For 7 crystals of four elements, the table gives the elastic constant C12 and c-axis Drude plasma energy calculated with PBEsol in VASP 6.6.1.

```
crystal    structure  C12 (GPa)  c-axis Drude plasma energy (eV)
HfTaNbC3        I4mm      225.8                              6.7
TiPtRuSi2      I-4m2      160.9                              5.3
CuAgRhIr        P3m1      165.7                              5.3
Al3CoNiPt       P4mm      141.2                              5.3
SrZnCuGe2      I-4m2       27.8                              4.2
AlCuIrRu        P4mm      169.5                              3.1
TiMo2CN2       P-6m2      215.7                              1.4
```

Of all entries, HfTaNbC3 has the highest elastic constant C12, at 225.8 GPa, and SrZnCuGe2 the lowest, at 27.8 GPa. C-axis Drude plasma energy shows no clear dependence on elastic constant C12 here. Elastic constant C12 averages 121.0 GPa among the 3 crystals that contain copper and 185.9 GPa among the others.

Whether every crystal listed here can actually be made is not settled by these calculations. Some are known only on paper.